Longitudinal speed of sound and bulk modulus of crystals of two elements

The table covers 13 crystals of two elements. Its columns give the longitudinal speed of sound and bulk modulus, as calculated with optB88-vdW in SIESTA 5.4.2.

| crystal | longitudinal speed of sound (km/s) | bulk modulus (GPa) |
|---|---|---|
| NaBi (P4/mmm) | 2.728 | 29.4 |
| HgTe (P3_121) | 2.692 | 38.1 |
| InF3 (R-3c) | 4.055 | 54.0 |
| PbF2 (fluorite) | 3.844 | 77.0 |
| LaS (rock salt) | 4.978 | 82.6 |
| HgF2 (fluorite) | 3.437 | 89.8 |
| CdF2 (fluorite) | 4.636 | 97.8 |
| SnO2 (Pbcn) | 6.055 | 152.9 |
| TiPd3 (Cu3Au type) | 5.465 | 186.2 |
| GeO2 (P4_2/mnm) | 7.506 | 189.1 |
| ZnO (rock salt) | 6.950 | 205.2 |
| IrO2 (I4_1/amd) | 5.535 | 212.3 |
| IrO2 (Pa-3) | 6.270 | 303.2 |

Most crystals with a higher longitudinal speed of sound also show a higher bulk modulus. Compare InF3 and HgF2. The longitudinal speed of sound is 4.055 km/s for InF3 and 3.437 km/s for HgF2. The bulk modulus is 54.0 GPa for InF3 and 89.8 GPa for HgF2. So InF3 has the higher longitudinal speed of sound but the lower bulk modulus. The longitudinal speed of sound of GeO2, 7.506 km/s, is higher than the 5.535 km/s of IrO2 (I4_1/amd). Even so, the bulk modulus of GeO2 is lower, at 189.1 GPa compared with 212.3 GPa for IrO2 (I4_1/amd). This is also an exception.